The table lists the volume per atom and density of 9 crystals of three elements, calculated with PBEsol in VASP 6.6.1. The mean atomic mass is not a result of the calculations but follows from the formula.

| crystal | structure | mean atomic mass (u) | volume per atom (Å³) | density (g/cm³) |
|---|---|---|---|---|
| TiWN | I4_1md | 82 | 11.747 | 11.6 |
| LaAlO3 | P6_3/mmc | 43 | 13.363 | 5.3 |
| La2Sn2O7 | Fd-3m | 57 | 13.918 | 6.8 |
| CaHgO2 | R-3m | 68 | 17.155 | 6.6 |
| LiAl2Cu | P-3m1 | 31 | 18.593 | 2.8 |
| Al3BAs4 | P3m1 | 49 | 20.609 | 3.9 |
| Ba4SO3 | Cmce | 79 | 23.029 | 5.7 |
| AlSbO4 | P6_3mc | 35 | 23.724 | 2.5 |
| Al2Ga3Sb5 | Cm | 87 | 28.846 | 5.0 |

A higher density tends to go with a smaller volume per atom. CaHgO2 breaks the pattern relative to LaAlO3. Its density is higher (6.6 g/cm³ against 5.3 g/cm³), and still its volume per atom is larger (17.155 Å³ against 13.363 Å³). Density equals the mean atomic mass over the volume per atom. The volume favours LaAlO3, but the mass favours CaHgO2 by more (68 u against 43 u), so CaHgO2 ends up denser. A further counterexample comes from Ba4SO3 and LiAl2Cu. The density of Ba4SO3 (5.7 g/cm³) exceeds that of LiAl2Cu (2.8 g/cm³), yet Ba4SO3 has a volume per atom of 23.029 Å³, which is larger than the 18.593 Å³ of LiAl2Cu. Although Ba4SO3 has the larger volume per atom, it is the denser crystal because its atoms are heavier on average: 79 u against 31 u for LiAl2Cu. Density is mean atomic mass divided by volume per atom, so the heavier atoms outweigh the extra volume. The mean density is 3.9 g/cm³ for the 5 crystals that contain aluminium and 7.7 g/cm³ for all others.